This table collects calculated values of lattice parameter a, maximum zone-centre phonon frequency without LO shift and minimum optical phonon frequency for 7 crystals of space group Pmn2_1 that contain oxygen. The calculations used CHGNet 0.3.0 as implemented in the chgnet package. The mean atomic mass in the table comes from the chemical formula, not from the calculations.

| crystal | mean atomic mass (u) | a (Å) | max. phonon at Γ, no LO shift (cm⁻¹) | min. optical phonon at Γ (cm⁻¹) |
|---|---|---|---|---|
| HfVO4 | 48.90 | 3.9061 | 588.1 | 35 |
| VWO5 | 44.97 | 3.8832 | 698.4 | 23 |
| TiWO5 | 44.53 | 3.8657 | 879.0 | 19 |
| MoSnO4 | 46.44 | 3.2371 | 591.9 | -226 |
| ZrGeO4 | 37.98 | 3.1050 | 751.1 | 98 |
| TiCrO4 | 27.31 | 2.9643 | 665.5 | -258 |
| SiGeO4 | 27.45 | 2.8079 | 871.8 | 159 |

The lattice parameter a ranges from 2.8079 Å for SiGeO4 to 3.9061 Å for HfVO4. Crystals with a larger lattice parameter a tend to have a higher mean atomic mass as well. Compare VWO5 with MoSnO4. The lattice parameter a is 3.8832 Å for VWO5 and 3.2371 Å for MoSnO4. The mean atomic mass, however, is 44.97 u for VWO5 and 46.44 u for MoSnO4, so it is lower for VWO5. The table lists imaginary phonon frequencies as negative numbers. Where such a number appears, the structure is not stable in the form considered.